# Computed minimum direct gap, minimum optical phonon frequency, mean nearest-neighbour distance and maximum zone-centre phonon frequency without LO shift for crystals that contain oxygen

For 12 crystals that contain oxygen, the minimum direct gap, minimum optical phonon frequency, mean nearest-neighbour distance and maximum zone-centre phonon frequency without LO shift given here were obtained from HSE06+D3(BJ) calculations carried out with the unnamed plane-wave code.

```json
[
  {"crystal": "SiO2", "structure": "CdI2 type", "minimum direct gap (eV)": 8.91, "min. optical phonon at Γ (cm⁻¹)": 575.77, "mean nearest-neighbour distance (Å)": 1.7775, "max. phonon at Γ, no LO shift (cm⁻¹)": 879},
  {"crystal": "GeO2", "structure": "CdI2 type", "minimum direct gap (eV)": 5.51, "min. optical phonon at Γ (cm⁻¹)": 444.57, "mean nearest-neighbour distance (Å)": 1.8982, "max. phonon at Γ, no LO shift (cm⁻¹)": 640},
  {"crystal": "SO2", "structure": "Aea2", "minimum direct gap (eV)": 5.03, "min. optical phonon at Γ (cm⁻¹)": 58.62, "mean nearest-neighbour distance (Å)": 1.4317, "max. phonon at Γ, no LO shift (cm⁻¹)": 1377},
  {"crystal": "H4C4NO", "structure": "C2/c", "minimum direct gap (eV)": 3.74, "min. optical phonon at Γ (cm⁻¹)": 58.89, "mean nearest-neighbour distance (Å)": 1.1136, "max. phonon at Γ, no LO shift (cm⁻¹)": 3329},
  {"crystal": "SeO2", "structure": "Aea2", "minimum direct gap (eV)": 3.58, "min. optical phonon at Γ (cm⁻¹)": -30.79, "mean nearest-neighbour distance (Å)": 1.6102, "max. phonon at Γ, no LO shift (cm⁻¹)": 975},
  {"crystal": "GaInO3", "structure": "Cmc2_1", "minimum direct gap (eV)": 3.49, "min. optical phonon at Γ (cm⁻¹)": 73.45, "mean nearest-neighbour distance (Å)": 1.9019, "max. phonon at Γ, no LO shift (cm⁻¹)": 742},
  {"crystal": "V2O5", "structure": "P2_1/m", "minimum direct gap (eV)": 3.34, "min. optical phonon at Γ (cm⁻¹)": 93.77, "mean nearest-neighbour distance (Å)": 1.6702, "max. phonon at Γ, no LO shift (cm⁻¹)": 1160},
  {"crystal": "H4C9N2O", "structure": "C2/m", "minimum direct gap (eV)": 2.87, "min. optical phonon at Γ (cm⁻¹)": 46.87, "mean nearest-neighbour distance (Å)": 1.1975, "max. phonon at Γ, no LO shift (cm⁻¹)": 3217},
  {"crystal": "In2O3", "structure": "Cmc2_1", "minimum direct gap (eV)": 2.43, "min. optical phonon at Γ (cm⁻¹)": 54.85, "mean nearest-neighbour distance (Å)": 2.0907, "max. phonon at Γ, no LO shift (cm⁻¹)": 665},
  {"crystal": "PH2C8OF3", "structure": "P-1", "minimum direct gap (eV)": 2.27, "min. optical phonon at Γ (cm⁻¹)": 30.50, "mean nearest-neighbour distance (Å)": 1.2981, "max. phonon at Γ, no LO shift (cm⁻¹)": 3254},
  {"crystal": "PH13C16O2", "structure": "P-1", "minimum direct gap (eV)": 1.85, "min. optical phonon at Γ (cm⁻¹)": 38.51, "mean nearest-neighbour distance (Å)": 1.1834, "max. phonon at Γ, no LO shift (cm⁻¹)": 3264},
  {"crystal": "H3C8NOF2", "structure": "P2_1/c", "minimum direct gap (eV)": 1.69, "min. optical phonon at Γ (cm⁻¹)": 38.01, "mean nearest-neighbour distance (Å)": 1.2153, "max. phonon at Γ, no LO shift (cm⁻¹)": 3528}
]
```

The minimum direct gap is largest for SiO2, at 8.91 eV, and smallest for H3C8NOF2, at 1.69 eV. The minimum direct gap and the minimum optical phonon frequency tend to rise together: where the minimum direct gap is larger, the minimum optical phonon frequency is mostly higher too. The tendency does not hold for every pair. SeO2 has the larger minimum direct gap (3.58 eV against 2.43 eV for In2O3), yet its minimum optical phonon frequency of −30.79 cm⁻¹ is lower than that of In2O3, at 54.85 cm⁻¹. Averaged over the 5 entries that contain carbon, the minimum direct gap is 2.48 eV, compared with 4.61 eV for the rest. Negative values in the frequency column denote imaginary phonon modes. A structure with such a mode is not stable in the arrangement tabulated.